Crystals of space group Cm that contain selenium, with calculated formation energy, volume per atom and band gap

Calculations with optB88-vdW in CP2K gave the formation energy, volume per atom and band gap of the 11 crystals of space group Cm that contain selenium listed here. The column of mean atomic masses was obtained from the formulas, not from the calculations. The calculations did not settle whether each of these crystals can be made. Some of them exist only on paper.

```
crystal       formation energy (eV/atom)  mean atomic mass (u)  volume per atom (Å³)  band gap (eV)
Bi3SbTeSe3S2                      −0.393                 117.7                  29.8          0.258
HfSn3Se4S4                        −0.666                  81.6                  25.5          0.000
MoSn2Se3S3                        −0.397                  74.1                  24.5          0.000
HfPt2TeSe3S2                      −0.728                 110.8                  23.7          0.000
HfPt2TeSe2S3                      −0.768                 105.6                  23.2          0.000
Cd6TeSeS4                         −0.611                  84.1                  23.0          0.000
Mo4TeSe7                          −0.511                  88.7                  23.0          0.000
W2TeSe3                           −0.380                 122.0                  23.0          0.926
NbMoSe4                           −0.751                  84.1                  22.1          0.000
Al3AsSeS2                         −0.500                  42.7                  21.7          0.000
NbMoSe2S2                         −0.959                  68.5                  20.4          0.000
```

The formation energy ranged from −0.959 eV/atom for NbMoSe2S2 to −0.380 eV/atom for W2TeSe3. A larger band gap mostly went together with a higher formation energy.